The table lists degree of spin polarisation near the Fermi level, net spin moment per atom and Fermi velocity for 6 crystals of the WC type, calculated with TPSS in VASP. The calculations used structures previously relaxed with PBEsol. The mean atomic mass is not a calculated result. It follows from the chemical formula.

| crystal | degree of spin polarisation (%) | net moment per atom (μB) | mean Fermi velocity (×10⁵ m/s) | mean atomic mass (u) |
|---|---|---|---|---|
| CoCu | 56.50 | 0.77 | 3.96 | 61 |
| CoAg | 56.37 | 0.89 | 4.74 | 83 |
| FeCo | 34.50 | 0.87 | 2.23 | 57 |
| FeNi | 55.14 | 1.57 | 3.41 | 57 |
| CoPd | 72.88 | 1.12 | 3.45 | 83 |
| CoRh | 17.30 | 1.21 | 3.70 | 81 |

Across the table, the Fermi velocity ranges from 2.23 ×10⁵ m/s for FeCo to 4.74 ×10⁵ m/s for CoAg. A higher Fermi velocity mostly goes with a higher mean atomic mass in this set. The tendency does not hold in every case. Compare CoCu and CoPd: the former has the higher Fermi velocity (3.96 ×10⁵ m/s against 3.45 ×10⁵ m/s), but its mean atomic mass is lower (61 u against 83 u). FeNi and CoPd have nearly the same Fermi velocity (3.41 ×10⁵ m/s and 3.45 ×10⁵ m/s), but their mean atomic mass differs clearly: 57 u and 83 u.